Calculations with HSE06 in the unnamed code gave the densities of states near the Fermi level of 8 crystals that contain tantalum. These values are collected in the table. The geometries were not relaxed in these runs. They had been relaxed with r2SCAN before. The mean atomic mass is not a calculated result. It follows from the formula.

```
crystal          mean atomic mass (u)  DOS within 0.2 eV of the Fermi level (states/eV per atom)
Ta5W (Cmmm)                    181.43                                                      0.902
TaWSi2C4 (P3m1)                 58.63                                                      0.279
Ta4W (I4/m)                    181.53                                                      0.820
TaSn2 (I4/mcm)                 139.46                                                      0.474
Y4TaN5 (I4)                     60.66                                                      0.202
TaNbVN3 (P-6)                   61.14                                                      0.144
TaW2Si6 (Fmmm)                  79.68                                                      0.216
Zr2TaGe6 (C222)                 88.80                                                      0.254
```

In most pairs of crystals, the one with the higher density of states near the Fermi level also has the higher mean atomic mass. Check TaWSi2C4 and TaNbVN3 for yourself. TaWSi2C4 has the higher density of states near the Fermi level (0.279 states/eV per atom, against 0.144 states/eV per atom for TaNbVN3), yet its mean atomic mass (58.63 u) is lower than that of TaNbVN3 (61.14 u). Of the crystals listed, 4 contain tungsten. Their density of states near the Fermi level averages 0.554 states/eV per atom, against 0.269 states/eV per atom for the others.